Calculation setup: PBE, code unnamed. The table gives volume per atom and net spin moment per atom for 7 crystals that contain indium. Mean atomic mass comes from the formula alone, not from the calculations.

```
crystal	mean atomic mass (u)	volume per atom (Å³)	net moment per atom (μB)
GdLuIn2 (Heusler)	140	26.46	1.805
Pr3InC (Pm-3m)	110	25.69	1.246
InFe2Co4Sb (R-3m)	73	13.48	1.417
Mn3In2Co6Sb (P-3m1)	72	13.39	1.202
Mn3Ga2InNi6 (P-3m1)	64	12.79	1.022
AlInFe2Co4 (R-3m)	61	12.47	1.259
AlInCuO4 (R3m)	38	11.51	0.142
```

There is a positive tendency between net spin moment per atom and volume per atom. Where the net spin moment per atom is larger, the volume per atom is mostly larger too. AlInFe2Co4 goes against this: its net spin moment per atom is larger than that of Mn3In2Co6Sb (1.259 μB against 1.202 μB), yet its volume per atom is smaller (12.47 Å³ against 13.39 Å³). Of all entries, GdLuIn2 has the largest net spin moment per atom, at 1.805 μB. AlInCuO4 has the smallest, at 0.142 μB.